**Density of states near the Fermi level and mean nearest-neighbour distance: results for crystals that contain silicon**

Below are 8 crystals that contain silicon with their density of states near the Fermi level and mean nearest-neighbour distance. We computed them with r2SCAN, using VASP.

```
crystal,DOS within 0.2 eV of the Fermi level (states/eV per atom),mean nearest-neighbour distance (Å)
HfTaSiO6 (Imm2),0.12,1.991
SrSi2 (R-3m),0.16,2.675
MoSi2C3 (P3m1),0.22,1.912
TaSiGe (F222),0.24,2.562
TaAlSiC (R3m),0.24,2.244
Pd4Si3Ge2 (Amm2),0.33,2.468
NiRu3Si3Ge (Pm),0.39,2.397
CoPt2W2Si4 (P3m1),0.49,2.407
```

We see no clear link between the density of states near the Fermi level and the mean nearest-neighbour distance here. In mean nearest-neighbour distance, MoSi2C3 sits at the bottom with 1.912 Å. SrSi2 sits at the top with 2.675 Å.